Computed density, density of states near the Fermi level and volume per atom for crystals that contain silicon

The following table summarizes the density, density of states near the Fermi level and volume per atom of 6 crystals that contain silicon, as calculated with Quantum ESPRESSO 7.5 at the PBEsol level. No calculation is involved in the mean atomic mass, which is fixed by the formula of each compound.

```
crystal     structure  density (g/cm³)  mean atomic mass (u)  DOS within 0.2 eV of the Fermi level (states/eV per atom)  volume per atom (Å³)
Mn2ZnNi4Si       R-3m            8.059                    55                                                       0.62                 11.28
Ni3PdSiGe        P3m1            8.948                    64                                                       0.55                 11.85
La2PtSiO6         R-3            8.271                    60                                                       0.77                 11.98
VMnSi2           P2_1            5.602                    41                                                       0.79                 12.01
YNi2SiB2       I4/mmm            5.618                    43                                                       0.34                 12.61
Hf5AlSiC3         R3m           10.838                    98                                                       0.31                 15.07
```

The sequence obtained by sorting on the mean atomic mass is identical to that obtained by sorting on the density. The density ranges from 5.602 g/cm³ for VMnSi2 to 10.838 g/cm³ for Hf5AlSiC3.